Here 11 films that contain carbon are set side by side by their mean nearest-neighbour distance and electron affinity. Every value was computed with PBE using the unnamed code.

```
crystal           crystal structure    film  mean nearest-neighbour distance (Å)  electron affinity (eV)
In2CO(11-20)                    R3m   7.4 Å                                2.150                    4.70
CoAuSe2C2(010)                   Pc   5.6 Å                                1.940                    4.41
VSiC2(11-20)                   P3m1   7.8 Å                                1.864                    4.36
NbSiC2(11-20)                  P3m1   4.8 Å                                1.899                    4.30
SiGeSn3C3(11-20)                R3m   3.6 Å                                1.930                    4.28
Si2GeC(110)                  Pmc2_1  15.1 Å                                2.008                    4.24
Al4SiC2(11-20)                 R-3m   7.1 Å                                2.038                    3.84
CO2(001)                   P4_12_12  16.9 Å                                1.354                    3.54
Sc2SeC(11-20)                   R3m   9.5 Å                                2.215                    2.99
K2PtC2(11-20)                 P-3m1   7.8 Å                                2.047                    2.25
KCaCO3F(11-20)                P-6m2  10.3 Å                                1.784                    1.71
```

In this set of crystals, the mean nearest-neighbour distance does not appear to depend in any clear way on the electron affinity.